## Ionisation energy, band gap, electron affinity and mean nearest-neighbour distance of films with (100) faces that contain oxygen from calculation

Calculations with CP2K 2026.2 at the PBEsol level yielded the ionisation energy, band gap, electron affinity and mean nearest-neighbour distance reported below for 8 films with (100) faces that contain oxygen.

```
crystal,crystal structure,film,ionisation energy (eV),band gap (eV),electron affinity (eV),mean nearest-neighbour distance (Å)
LaZnSbO(100),–,"8 Å, Sb at the surface",2.883,0.411,2.5,2.4617
La2Zn2SbAsO2(100),–,"8 Å, As at the surface",2.768,0.749,2.0,2.4079
La2Zn2SbPO2(100),–,"8 Å, P at the surface",2.700,0.585,2.1,2.3757
Sr2TiO4(100),I4/mmm,5.8 Å,3.846,1.953,1.9,2.0886
HfSnO4(100),Cmmm,10.2 Å,7.261,0.807,6.5,2.0289
HfO2(100),P4_2/nmc,10.7 Å,5.781,3.935,1.8,2.0086
HfGeO4(100),Cmmm,6.5 Å,8.020,1.485,6.5,1.8913
VAlO4(100),I-4m2,7.4 Å,7.797,1.555,6.2,1.7615
```

The band gap tends to decrease as the mean nearest-neighbour distance increases, so that crystals whose mean nearest-neighbour distance is larger mostly show a smaller band gap. For Sr2TiO4(100) and HfGeO4(100) the tendency does not hold. With 2.0886 Å, the mean nearest-neighbour distance of Sr2TiO4(100) is larger than the 1.8913 Å of HfGeO4(100), yet its band gap, 1.953 eV, is larger than 1.485 eV. The largest band gap in the table is found for HfO2(100), at 3.935 eV, and the smallest for LaZnSbO(100), at 0.411 eV. Averaged over the 3 crystals that contain lanthanum, the band gap is 0.582 eV, compared with 1.947 eV for the others. HfSnO4(100) and HfO2(100) are almost equal in mean nearest-neighbour distance, at 2.0289 Å and 2.0086 Å, but their band gaps of 0.807 eV and 3.935 eV are clearly distinct.